The densities of states near the Fermi level of crystals of space group Cm

The calculations cover 13 crystals of space group Cm. They were run with PBE in GPAW. The table collects the resulting densities of states near the Fermi level. These calculations use structures that were relaxed with PBEsol. The mean atomic mass follows from the formula, not from the calculations.

<table>
<tr><th>crystal</th><th>DOS within 0.2 eV of the Fermi level (states/eV per atom)</th><th>mean atomic mass (u)</th></tr>
<tr><td>HfCu</td><td>0.854</td><td>121</td></tr>
<tr><td>ZnAlRe2Mo2</td><td>0.557</td><td>109</td></tr>
<tr><td>ZrPt2GeN4</td><td>0.470</td><td>76</td></tr>
<tr><td>Al5CoIr</td><td>0.428</td><td>55</td></tr>
<tr><td>TaW2Mo2</td><td>0.423</td><td>148</td></tr>
<tr><td>In3AuSn</td><td>0.402</td><td>132</td></tr>
<tr><td>ZrHf2TiN4</td><td>0.366</td><td>69</td></tr>
<tr><td>Hf2Ti2NbN5</td><td>0.312</td><td>62</td></tr>
<tr><td>Al3NiAg3</td><td>0.238</td><td>66</td></tr>
<tr><td>Si3SnPbC3</td><td>0.237</td><td>56</td></tr>
<tr><td>AlGa3Sb2N2</td><td>0.211</td><td>63</td></tr>
<tr><td>ZrSi3Ge2C2</td><td>0.133</td><td>43</td></tr>
<tr><td>Si4GeC</td><td>0.073</td><td>33</td></tr>
</table>

The density of states near the Fermi level and the mean atomic mass tend to go together. A higher density of states near the Fermi level mostly comes with a higher mean atomic mass. One exception is Al5CoIr against Al3NiAg3. Al5CoIr has the higher density of states near the Fermi level (0.428 states/eV per atom against 0.238 states/eV per atom). Yet its mean atomic mass is lower: 55 u against 66 u. The highest density of states near the Fermi level in the table is that of HfCu. The lowest is that of Si4GeC.